# Density and volume per atom for crystals of space group R3m that contain oxygen

The table below gives the density and volume per atom of 9 crystals of space group R3m that contain oxygen, which I calculated with PET-OMat-S in UPET 0.3.1. The mean atomic mass needs no calculation. I derived it from the formula of each crystal.

| crystal | density (g/cm³) | volume per atom (Å³) | mean atomic mass (u) |
|---|---|---|---|
| GaInCuO4 | 6.166 | 12.006 | 45 |
| ZnAlAuO4 | 7.152 | 11.718 | 50 |
| Ga2NiO4 | 5.837 | 10.654 | 37 |
| ZrHf2SiO8 | 8.137 | 10.276 | 50 |
| K2TaNbO6 | 5.565 | 13.370 | 45 |
| LuCrFeO4 | 6.508 | 12.641 | 50 |
| ScZnInO4 | 5.244 | 13.081 | 41 |
| EuCO3 | 5.214 | 13.502 | 42 |
| MgZn3O4 | 4.779 | 12.353 | 36 |

The volume per atom ranges from 10.276 Å³ for ZrHf2SiO8 to 13.502 Å³ for EuCO3. On the whole, the density falls as the volume per atom rises, though not for every pair. K2TaNbO6 goes against this. Its volume per atom is larger than that of MgZn3O4 (13.370 Å³ against 12.353 Å³), yet its density is higher (5.565 g/cm³ against 4.779 g/cm³). Density depends only on the mean atomic mass and the volume per atom. K2TaNbO6 has the larger volume per atom, but its atoms average 45 u against 36 u for MgZn3O4, and that is enough to make K2TaNbO6 the denser crystal. I see the same kind of exception when comparing LuCrFeO4 with Ga2NiO4. The volume per atom of LuCrFeO4 is larger, 12.641 Å³ against 10.654 Å³, yet the density of LuCrFeO4 is higher, 6.508 g/cm³ against 5.837 g/cm³ for Ga2NiO4. The mean atomic mass of LuCrFeO4 is 50 u, compared with 37 u for Ga2NiO4. Since density is mass per volume, this heavier average more than makes up for the larger volume per atom of LuCrFeO4, and LuCrFeO4 ends up the denser of the two.